# Maximum atomic spin moment and gap between filled and empty levels of point defects in crystals that contain yttrium

For 6 point defects in crystals that contain yttrium, the table gives the maximum atomic spin moment and gap between filled and empty levels as LAK calculations in VASP yield them. All calculations start from structures that PBEsol had already relaxed.

```
crystal        crystal structure                             defect  max. spin moment of an atom (μB)  gap between filled and empty levels (eV)
YVO4                    I4_1/amd  V-on-Y antisite, cell of 36 atoms                              1.85                                       1.7
LuYF6                      Fm-3m   Y interstitial, cell of 33 atoms                              0.36                                       0.9
Y2TeO6                       R-3   H interstitial, cell of 37 atoms                              0.23                                       0.9
YCuO2                       R-3m         Pb-doped, cell of 28 atoms                              0.44                                       0.0
LaYNb2O8                      C2  Li interstitial, cell of 25 atoms                              0.43                                       0.0
Y3ScAl4In4N12               P3m1          C-doped, cell of 24 atoms                              0.26                                       0.0
```

Across the table, the gap between filled and empty levels and the maximum atomic spin moment appear unrelated. At the top of the range in maximum atomic spin moment stands the V-on-Y antisite in YVO4 with 1.85 μB. At the bottom stands the H interstitial in Y2TeO6 with 0.23 μB.